Using GPAW with LDA, we calculated the electron affinity and minimum direct gap of 11 sheets that contain sulfur. The table summarises these values. All structures had first been relaxed with r2SCAN+D3(BJ), and the calculations were then done on those structures.

```
crystal	form	electron affinity (eV)	minimum direct gap (eV)
TiS3	single layer	5.380	0.165
ZrHfSe2S2	2 layers	5.540	0.503
ZrHfSe3S	single layer	5.460	0.553
ZrHfS4	2 layers	5.626	0.940
HfS3	2 layers	5.153	0.944
WS3	single layer	4.798	1.216
InS	single layer	4.723	1.769
HfS2	2 layers	5.435	1.865
Cu2WS4	single layer	4.315	1.959
As2S3	single layer	3.939	2.322
ZnPS3	single layer	4.132	2.454
```

The electron affinity ranges from 3.939 eV for As2S3 up to 5.626 eV for ZrHfS4. There is a general tendency for the electron affinity to be smaller in crystals whose minimum direct gap is larger. An exception appears with ZrHfS4 and TiS3. The electron affinity of ZrHfS4 is larger (5.626 eV, against 5.380 eV for TiS3), even though ZrHfS4 has the larger minimum direct gap (0.940 eV, against 0.165 eV). We see the same kind of departure when comparing HfS2 with HfS3. Here HfS2 has the larger minimum direct gap, 1.865 eV as opposed to 0.944 eV, and yet its electron affinity (5.435 eV) is larger than that of HfS3 (5.153 eV). If we separate out the 5 crystals that contain hafnium, their electron affinity averages 5.443 eV. For the rest, the average is 4.548 eV.